## Minimum direct gaps of crystals that contain sulfur

Using DD-RSH-CAM in VASP, we calculated the minimum direct gaps of 8 crystals that contain sulfur, and the results are listed below. Before these calculations, the crystal structures were relaxed with PBEsol. Unlike the other columns, the mean atomic mass comes straight from the formula rather than from the calculations.

| crystal | structure | mean atomic mass (u) | minimum direct gap (eV) |
|---|---|---|---|
| Ga2Cu2TeS3 | C2 | 61.3 | 2.02 |
| Ga2Au2TeS3 | C2 | 94.6 | 1.85 |
| ZnCu2SiS4 | I-4 | 43.6 | 3.48 |
| Li2Ga2TeS3 | C2 | 47.1 | 3.96 |
| Na6SeS2 | I4/mmm | 31.2 | 4.33 |
| Li2ZnSiS4 | I-4 | 29.4 | 5.13 |
| K6SeS2 | I4/mmm | 42.0 | 4.52 |
| Li6SeS2 | I4/mmm | 20.5 | 5.29 |

In most cases, the crystals with a larger minimum direct gap show a lower mean atomic mass. Exceptions exist. Take Li2Ga2TeS3: its minimum direct gap, 3.96 eV, is larger than that of ZnCu2SiS4, 3.48 eV. Yet its mean atomic mass, 47.1 u, is higher than that of ZnCu2SiS4, 43.6 u. Of all entries, Li6SeS2 has the largest minimum direct gap at 5.29 eV, and Ga2Au2TeS3 has the smallest minimum direct gap at 1.85 eV. Splitting the table, the 3 entries that contain tellurium come out at a mean minimum direct gap of 2.61 eV, compared with 4.55 eV for the remainder.